For this report I calculated the density, volume per atom and minimum direct gap of 18 crystals of two elements, using HSE06+D3 in VASP, and the results are gathered in the table below. Unlike the other columns, the mean atomic mass comes straight from the formula rather than from the calculations.

| crystal | structure | mean atomic mass (u) | density (g/cm³) | volume per atom (Å³) | minimum direct gap (eV) |
|---|---|---|---|---|---|
| CO2 | P4_2/mnm | 14.67 | 1.613 | 15.157 | 8.740 |
| CO2 | Pa-3 | 14.67 | 1.609 | 15.250 | 8.572 |
| SnO | Cmce | 67.35 | 6.239 | 17.928 | 2.527 |
| SiS2 | CdI2 type | 30.74 | 2.790 | 18.291 | 2.911 |
| MoSe2 | R3m | 84.63 | 6.977 | 20.142 | 2.038 |
| SiSe2 | CdI2 type | 62.01 | 4.768 | 21.597 | 1.902 |
| GaS | R-3m | 50.89 | 3.824 | 22.100 | 2.679 |
| HfS2 | CdI2 type | 80.87 | 5.907 | 22.732 | 2.829 |
| SiS2 | P2_1/c | 30.74 | 2.138 | 23.877 | 4.530 |
| GaSe | R-3m | 74.35 | 4.906 | 25.165 | 1.760 |
| CS14 | R-3m | 30.72 | 1.829 | 27.899 | 3.776 |
| AuCl3 | P2_1/c | 75.83 | 4.418 | 28.500 | 2.706 |
| InSe | P-6m2 | 96.90 | 5.349 | 30.078 | 1.220 |
| InSe | R3m | 96.90 | 5.344 | 30.110 | 1.217 |
| SeC | Pnma | 45.49 | 2.294 | 32.931 | 4.237 |
| SiI3 | R-3 | 102.20 | 3.712 | 45.725 | 4.033 |
| GeI3 | R-3 | 113.33 | 4.035 | 46.638 | 3.006 |
| SnI3 | R-3 | 124.85 | 3.952 | 52.462 | 2.712 |

The volume per atom is largest for SnI3, at 52.462 Å³, and smallest for CO2 (P4_2/mnm), at 15.157 Å³. Broadly speaking, the volume per atom and the mean atomic mass rise together, though there are some exceptions. One exception concerns SeC and MoSe2. The volume per atom is larger for SeC (32.931 Å³) than for MoSe2 (20.142 Å³), while the mean atomic mass of SeC, at 45.49 u, is lower than that of MoSe2, at 84.63 u. Likewise, CS14 has a larger volume per atom than SnO (27.899 Å³ and 17.928 Å³ respectively), but the mean atomic mass of CS14 is lower, with 30.72 u against 67.35 u. The volume per atom increases steadily along the series SiI3 45.725 Å³, GeI3 46.638 Å³, SnI3 52.462 Å³, in which a single element is swapped for the one below it in the periodic table.